# Calculated density of states near the Fermi level, volume per atom and maximum zone-centre phonon frequency without LO shift in crystals that contain tantalum

Here 11 crystals that contain tantalum are listed with density of states near the Fermi level, volume per atom and maximum zone-centre phonon frequency without LO shift. These values were calculated in the unnamed plane-wave code with r2SCAN. No calculation enters the mean atomic mass. It is fixed by the composition.

```
crystal   structure  DOS within 0.2 eV of the Fermi level (states/eV per atom)  volume per atom (Å³)  mean atomic mass (u)  max. phonon at Γ, no LO shift (cm⁻¹)
Ta2CuIr      I4/mmm                                                       0.72                 15.29                154.42                                   212
Ta3Mo3N4       P4mm                                                       0.30                 11.58                 88.67                                   613
K2TaBiO6     P4/mmm                                                       0.15                 13.56                 56.41                                   712
TiTaC          P3m1                                                       0.89                 13.41                 80.28                                   628
Ta3W          Fm-3m                                                       1.00                 17.37                181.67                                   182
TaVSi          P3m1                                                       0.50                 15.83                 86.66                                   429
Ta2AgRu      I4/mmm                                                       0.68                 16.29                142.71                                   209
TiTaNb2        P4mm                                                       1.54                 17.76                103.66                                   227
TaCr3CN3       P3m1                                                       0.40                  8.87                 48.87                                   745
TaSi      rock salt                                                       0.53                 16.85                104.52                                   363
TaWO4          Cmmm                                                       0.45                 11.37                 71.46                                   700
```

- At 745 cm⁻¹, TaCr3CN3 has the highest maximum zone-centre phonon frequency without LO shift in the table. At the other end stands Ta3W, with 182 cm⁻¹.
- In most pairs of crystals, the one with the higher maximum zone-centre phonon frequency without LO shift has the lower mean atomic mass.
- One exception is Ta2CuIr. Its maximum zone-centre phonon frequency without LO shift of 212 cm⁻¹ exceeds the 209 cm⁻¹ of Ta2AgRu. Its mean atomic mass, 154.42 u, is nevertheless higher than the 142.71 u of Ta2AgRu.